**Point defects in crystals that contain sulfur: distance to the site's neighbours, change in volume per atom and density of states near the Fermi level**

This screening covers 11 point defects in crystals that contain sulfur. For each crystal, the distance to the site's neighbours, change in volume per atom and density of states near the Fermi level were computed at the PBE level using VASP 6.6.1.

| crystal | crystal structure | defect | mean distance to neighbours (Å) | change in volume (%) | DOS within 0.4 eV of the Fermi level (states/eV per atom) |
|---|---|---|---|---|---|
| CuAsS | Pnma | Co-doped, cell of 24 atoms | 2.2491 | -0.984 | 0.186 |
| MnS2 | Pa-3 | 12.5% Fe | 2.2717 | -0.706 | 0.492 |
| Hf2CS | R-3m | P-doped, cell of 28 atoms | 2.6494 | 0.063 | 0.254 |
| PdS2 | Pa-3 | Cl-doped, cell of 24 atoms | 2.5286 | 0.626 | 0.596 |
| WSn3S8 | R-3m | 16.7% In | 2.6971 | 0.961 | 0.271 |
| Cd2SeS | R-3m | 25% As | 2.8858 | 1.339 | 0.233 |
| BaNiS2 | P4/nmm | 12.5% Al | 2.3720 | 1.737 | 0.521 |
| Cr2CuS4 | spinel | Ag-doped, cell of 28 atoms | 2.4229 | 2.278 | 0.408 |
| Ti3NiCu2S8 | R-3m | Cd-doped, cell of 28 atoms | 2.4613 | 3.406 | 0.431 |
| MnCu2SnS4 | I-42m | 25% Mg | 2.4622 | 4.005 | 0.218 |
| Ni3S4 | Fd-3m | 16.7% Ga | 2.4091 | 4.156 | 0.627 |

Knowing the distance to the site's neighbours of a crystal in this table does not help predict its density of states near the Fermi level. In distance to the site's neighbours, Co-doped CuAsS and MnS2 with 12.5% Fe are almost the same, with 2.2491 Å and 2.2717 Å. In density of states near the Fermi level, they differ markedly, with 0.186 states/eV per atom and 0.492 states/eV per atom. Of all crystals listed, Cd2SeS with 25% As has the largest distance to the site's neighbours (2.8858 Å). Co-doped CuAsS has the smallest distance to the site's neighbours (2.2491 Å).